Table lists 8 point defects in crystals that contain magnesium with density of states near the Fermi level and change in volume per atom, calculated with PBEsol in Quantum ESPRESSO 7.5.

| crystal | crystal structure | defect | DOS within 0.4 eV of the Fermi level (states/eV per atom) | change in volume (%) |
|---|---|---|---|---|
| MgNi | CsCl type | Au-doped, cell of 32 atoms | 0.492 | 1.838 |
| MgNi2O4 | I4_1/a | 25% Mn | 0.359 | 1.110 |
| MgNi2Sb | Heusler | Pb-doped, cell of 32 atoms | 0.467 | 0.703 |
| Mg | hcp | Pb-doped, cell of 36 atoms | 0.381 | 0.636 |
| MgZnCu | Imma | 25% Cd | 0.227 | -0.249 |
| MgPd5P | P4/mmm | Li-doped, cell of 28 atoms | 0.381 | -0.586 |
| MgZn2 | cubic Laves | Ti-doped, cell of 24 atoms | 0.332 | -1.456 |
| Mg2Ag5 | Immm | 25% Au | 0.283 | -2.103 |

Crystals with a higher density of states near the Fermi level mostly have a larger change in volume per atom as well. Ti-doped MgZn2 vs MgZnCu with 25% Cd: the density of states near the Fermi level of Ti-doped MgZn2 is higher (0.332 states/eV per atom vs 0.227 states/eV per atom), its change in volume per atom smaller (-1.456 % vs -0.249 %). Contrary to the trend.